Films that contain gold: mean nearest-neighbour distance and density of states near the Fermi level

For 12 films that contain gold we give the mean nearest-neighbour distance and density of states near the Fermi level. All values were computed with PBEsol using the unnamed plane-wave code.

| crystal | crystal structure | film | mean nearest-neighbour distance (Å) | DOS within 0.2 eV of the Fermi level (states/eV per atom) |
|---|---|---|---|---|
| Hf4CdAu(110) | – | 9 Å, Cd at the surface | 2.87 | 1.256 |
| AlAu2(001) | I4/mmm | 8.8 Å | 2.71 | 0.312 |
| AgAu(101) | P4/mmm | 9.4 Å | 2.85 | 0.310 |
| Ta8Au(110) | I4/mmm | 20.4 Å | 2.80 | 0.907 |
| In2AuSb3(010) | Imm2 | 20.9 Å | 2.72 | 0.518 |
| Cu3Ag5Au(110) | – | 12 Å, Cu at the surface | 2.69 | 0.313 |
| CuAu5Sn6(10-10) | P-3m1 | 11.2 Å | 2.72 | 0.498 |
| Ti3Au(111) | Cu3Au type | 13.9 Å | 2.82 | 1.607 |
| Ga2Au(111) | antifluorite | 14.1 Å | 2.62 | 0.379 |
| NiAg4AuSn2(100) | – | 9 Å, Au at the surface | 2.77 | 0.435 |
| LiAuAsCl(010) | Pmmn | 14.3 Å | 2.46 | 0.159 |
| BeAu(001) | P2_13 | 11.6 Å | 2.40 | 0.212 |

There is a general tendency for the density of states near the Fermi level to increase with the mean nearest-neighbour distance. AgAu(101) and In2AuSb3(010) go against this: AgAu(101) has the larger mean nearest-neighbour distance (2.85 Å against 2.72 Å), yet its density of states near the Fermi level is lower (0.310 states/eV per atom against 0.518 states/eV per atom).